For 19 crystals that contain manganese we compute the formation energy, shear modulus and transverse speed of sound with PET-OMat-S in UPET. The table gives the values.

```
crystal	formation energy (eV/atom)	shear modulus (GPa)	transverse speed of sound (km/s)
MnFeCo (Cmme)	0.056	78.34	3.08
Mn2Pd (P-3m1)	0.055	60.36	2.71
Mn2Fe9Co (P-6m2)	0.048	127.68	3.75
MnCo2Ni4Ru (Pmm2)	0.045	83.38	3.01
MnFe3 (Cmmm)	0.034	80.80	3.14
MnFe3 (Pmm2)	0.033	137.41	3.90
MnFe4Co2Ni3 (P4mm)	-0.012	76.38	2.99
MnFe4Ni3Pd2 (P4mm)	-0.039	79.34	2.97
MnCrTe2 (P4/mmm)	-0.046	26.86	2.06
Hf3Mn (P4/mmm)	-0.052	40.02	1.76
Mn2Ni5Pd (Pmmm)	-0.124	83.84	3.07
MnCr3Co4Ge4 (C2/m)	-0.129	68.71	2.87
MnHgTe2 (R3m)	-0.131	12.47	1.42
Mn4Ga5Ni (P4/mmm)	-0.191	61.09	2.78
Mn2TeS (P3m1)	-0.259	9.80	1.53
YMnGa (P4/nmm)	-0.334	30.27	2.25
MnCrFe8Si2B4 (I4/m)	-0.352	116.36	4.09
V3MnFe4Co4Si4 (P-43m)	-0.460	99.59	3.71
MnMoP2 (P-3m1)	-0.561	105.46	4.02
```

MnFeCo has the highest formation energy in the table (0.056 eV/atom), and MnMoP2 has the lowest formation energy (-0.561 eV/atom). We find no clear connection between the shear modulus and the formation energy here.